## Table of density, band gap and volume per atom for crystals of space group C2/m that contain germanium

The table lists the calculated density, band gap and volume per atom of 9 crystals of space group C2/m that contain germanium, obtained with LDA in CP2K. The mean atomic mass follows from the formula and is not a calculated result.

| crystal | mean atomic mass (u) | density (g/cm³) | band gap (eV) | volume per atom (Å³) |
|---|---|---|---|---|
| Si4Ge | 37 | 3.1 | 0.492 | 20.0 |
| Si2Ge | 43 | 3.5 | 0.482 | 20.2 |
| SiGe | 50 | 4.1 | 0.481 | 20.6 |
| Al4GeO8 | 24 | 4.1 | 4.129 | 9.6 |
| Ga4GeO8 | 37 | 5.7 | 2.305 | 10.7 |
| GeSn2Se4 | 89 | 6.0 | 0.000 | 24.7 |
| Ge3Sb2Te3Se3 | 98 | 6.3 | 0.000 | 26.1 |
| GeSn2Te2Se2 | 103 | 6.4 | 0.000 | 26.9 |
| In4GeO8 | 51 | 6.5 | 1.026 | 12.9 |

A larger volume per atom mostly goes with a smaller band gap. In the series Al4GeO8 4.129 eV, Ga4GeO8 2.305 eV, In4GeO8 1.026 eV, one element moves down its group and the band gap decreases at each step. Crystals that contain oxygen (3 in the table) average 2.487 eV in band gap, the others 0.242 eV.